This table holds the density and band gap that I calculated for 10 crystals of three elements. The calculations were done with r2SCAN+rVV10 in VASP 6.6.1.

```
crystal   structure  density (g/cm³)  band gap (eV)
B3SbN2        P-6m2             3.51           0.00
Sr2SO        P4/mmm             4.06           2.56
SiGe2Sn       P-4m2             4.92           0.28
LiZnSb       P6_3mc             5.37           0.78
GeSn3O6          R3             5.45           2.86
SnPbI4         R-3m             5.54           2.22
MoSnSe4        P3m1             6.21           0.00
ZrTaSe4       P-3m1             6.83           0.00
Pb3Te2Se      P-3m1             8.15           0.87
NbW3Se8       P-6m2             8.37           0.00
```

I find the highest density for NbW3Se8 (8.37 g/cm³) and the lowest for B3SbN2 (3.51 g/cm³). I see no clear relation between the band gap and the density in this table. The 4 crystals that contain selenium have a mean density of 7.39 g/cm³. The others have a mean of 4.81 g/cm³.